Table of density and volume per atom for crystals of two elements

The density and volume per atom in this table come from PBE+D4 calculations in VASP and cover 9 crystals of two elements. The mean atomic mass is not a calculated result. It follows from the formula.

```
crystal    structure  density (g/cm³)  mean atomic mass (u)  volume per atom (Å³)
HfB2          P6/mmm             11.4                    67                  9.71
ZnAu       CsCl type             14.0                   131                 15.58
MoS2        P6_3/mmc              5.1                    53                 17.47
PbF2        fluorite              7.6                    82                 17.91
HfS2       CdI2 type              6.1                    81                 22.05
GeSe            Pnma              5.6                    76                 22.46
YSb        rock salt              6.1                   105                 28.81
RbBr       rock salt              3.3                    83                 41.70
KCl      zinc blende              1.4                    37                 43.14
```

Crystals with a larger volume per atom mostly have a lower density, though not in every case. One exception is YSb: its volume per atom is larger than that of MoS2 (28.81 Å³ against 17.47 Å³), yet its density is higher (6.1 g/cm³ against 5.1 g/cm³). YSb has the larger volume per atom and still the higher density. Density is the mean atomic mass over the volume per atom, and the atoms of YSb are heavier on average, 105 u compared with 53 u for MoS2. Volume per atom ranges from 9.71 Å³ for HfB2 up to 43.14 Å³ for KCl.